**The shear modulus and band gap of crystals of space group P3m1**

Calculations with LDA in CP2K supplied the shear modulus and band gap for the 16 crystals of space group P3m1 listed here. The mean atomic mass in the table is not a result of the calculations. It follows directly from the chemical formula.

| crystal | mean atomic mass (u) | shear modulus (GPa) | band gap (eV) |
|---|---|---|---|
| CdPbI4 | 138 | 8.62 | 1.7 |
| Al3As2P | 44 | 44.86 | 1.3 |
| Zn2CdS3 | 57 | 28.44 | 1.3 |
| Ga3AsP2 | 58 | 52.66 | 1.2 |
| Zn2CdTe3 | 104 | 21.40 | 0.9 |
| Zn2CdSe3 | 80 | 24.58 | 0.7 |
| B3SbAsP | 43 | 122.24 | 0.5 |
| Cd2HgS3 | 87 | 17.52 | 0.2 |
| Sn4Se3S5 | 73 | 24.00 | 0.1 |
| B2AsN | 28 | 139.06 | 0.0 |
| Ge3C | 57 | 61.02 | 0.0 |
| Ge3Pb | 106 | 34.02 | 0.0 |
| Al2GaBiAs2 | 80 | 34.66 | 0.0 |
| Cd4TeSeS2 | 90 | 15.60 | 0.0 |
| Ge2Sn | 88 | 40.12 | 0.0 |
| Ge7C | 65 | 58.21 | 0.0 |

As a rule, though not without exceptions, the mean atomic mass falls as the shear modulus rises. The trend fails for Ge3Pb against Cd2HgS3: Ge3Pb leads in shear modulus (34.02 GPa against 17.52 GPa), but its mean atomic mass is higher (106 u against 87 u). One more counterexample is found in Ge2Sn and Sn4Se3S5. Even though Ge2Sn has the higher shear modulus of the two (40.12 GPa versus 24.00 GPa), the mean atomic mass of Ge2Sn is higher, at 88 u compared with 73 u.